Crystals that contain oxygen: minimum direct gap, mean nearest-neighbour distance, density and effective hole mass

We report here the minimum direct gap, mean nearest-neighbour distance, density and effective hole mass of 17 crystals that contain oxygen. Each value comes from an rVV10 calculation run in the unnamed code.

```
crystal     structure  minimum direct gap (eV)  mean nearest-neighbour distance (Å)  density (g/cm³)  hole mass (mₑ)
H4CN2O       P2_12_12                    5.058                                 1.08             1.49           2.860
CO2              Pnma                    6.355                                 1.17             1.74           3.663
CrMoO6         P2_1/m                    1.683                                 1.72             4.05           2.084
CaCl2O4          Ccce                    2.307                                 1.73             2.85           3.269
WMo3O12            Pm                    2.327                                 1.78             5.34           1.770
BiSbAs2O8          Pm                    3.093                                 1.79             5.58           0.963
ZnMoO4           C2/c                    2.650                                 1.85             5.06           1.420
PbSeO3         P2_1/m                    2.732                                 1.90             6.80           2.101
ZnGeO2         P2_1/m                    1.602                                 1.95             5.24           1.258
HfTi2Ge3O9       P4mm                    2.649                                 1.97             5.30           0.738
HfTa2GeO8        Pmm2                    1.239                                 2.03             8.61           1.758
TaSn2BiO6        Pmm2                    1.648                                 2.08             7.07           1.449
Ba2TaBiO6        Pmm2                    2.283                                 2.15             6.99           1.122
GeSnO2           P4mm                    2.102                                 2.16             5.52           1.121
SrSnO2         Cmc2_1                    0.984                                 2.24             5.64           0.456
CdSnO2           P4mm                    1.215                                 2.25             6.09           0.814
BaSnO2         Cmc2_1                    1.357                                 2.26             6.07           0.594
```

Among these crystals, CO2 has the largest effective hole mass (3.663 mₑ), while SrSnO2 has the smallest (0.456 mₑ). When the crystals are compared pairwise, the one with the larger mean nearest-neighbour distance mostly has the smaller effective hole mass.

Against this trend, HfTa2GeO8 has a larger mean nearest-neighbour distance than BiSbAs2O8 (2.03 Å versus 1.79 Å), and still the effective hole mass of HfTa2GeO8 is larger: 1.758 mₑ against 0.963 mₑ. The 5 crystals that contain tin have a mean effective hole mass of 0.887 mₑ, the others one of 1.917 mₑ.

The results here do not indicate whether every crystal listed can be made. Several may exist only on paper.